## Calculated formation energy and volume per atom of crystals that contain calcium

Listed are 12 crystals that contain calcium with their formation energy and volume per atom, each calculated with SevenNet-l3i5 in SevenNet.

| crystal | structure | formation energy (eV/atom) | volume per atom (Å³) |
|---|---|---|---|
| CaZn5 | P6/mmm | -0.2384 | 18.005 |
| CaAl2C2 | P-3m1 | -0.2833 | 13.235 |
| CaSn3 | Cu3Au type | -0.3733 | 27.278 |
| CaPb2O5 | C2/c | -1.3281 | 16.156 |
| Na4CaTe2Cl2 | I4/mmm | -1.3902 | 28.450 |
| CaZn2SnO4 | C2/m | -1.5272 | 12.843 |
| BaCaRuBO6 | F-43m | -1.5846 | 10.966 |
| CaZnCdO3 | P3m1 | -1.6980 | 15.778 |
| CaTeO4 | I4_1/a | -1.7299 | 13.691 |
| CaGaO | P4/nmm | -1.7865 | 16.173 |
| Ca6As2IBr3Cl2 | Pmm2 | -1.8352 | 30.257 |
| K2CaF4 | I4/mmm | -3.2733 | 19.311 |

At the extremes of volume per atom stand Ca6As2IBr3Cl2 with 30.257 Å³ and BaCaRuBO6 with 10.966 Å³. The values of volume per atom and formation energy in the table appear unrelated. The mean volume per atom is 14.268 Å³ for the 6 crystals that contain oxygen and 22.756 Å³ for all others.